The band gaps reported here for 16 crystals that contain phosphorus are calculated values. I obtained them with HSE06@PBE, as implemented in GPAW, and list them in the table. All calculations start from structures that I relaxed previously with r2SCAN. The mean atomic mass follows from the formula and does not depend on the calculations.

```
crystal      structure  mean atomic mass (u)  band gap (eV)
GaInAsP             Cm                  72.6            0.8
Al8Sb3As3P2       P3m1                  54.2            0.8
Al6Sb5P             Pm                  66.8            1.2
Cs4CdAsP           R3m                 107.1            1.2
Ba2TlPCl2        P-6m2                  96.8            1.3
CaP2C             R-3m                  28.5            1.4
Al4GaB3P8           Cm                  28.6            1.5
SrP2C             R-3m                  40.4            1.6
BaPCl               Cc                  67.9            1.7
Al2Ga4As5P          P1                  61.5            1.8
MgGeP2          Pna2_1                  39.7            2.1
Al2GaAsP2         Imm2                  43.4            2.1
AlGa2P3          I-4m2                  43.2            2.3
NaPF4             R-3m                  21.7            4.6
Li14P2N6O3         P-3                  11.6            5.2
BPO4               I-4                  17.6            9.6
```

The band gap and the mean atomic mass broadly run against each other in this table. A larger band gap usually comes with a lower mean atomic mass. I find a departure from this tendency in Al2GaAsP2 and CaP2C. The band gap is 2.1 eV for Al2GaAsP2 and 1.4 eV for CaP2C, so it is larger for Al2GaAsP2, yet the mean atomic mass of Al2GaAsP2, 43.4 u, is higher than the 28.5 u of CaP2C. A further exception is found for Ba2TlPCl2 and Al8Sb3As3P2: Ba2TlPCl2 has the larger band gap (1.3 eV against 0.8 eV), yet its mean atomic mass of 96.8 u is higher than the 54.2 u of Al8Sb3As3P2.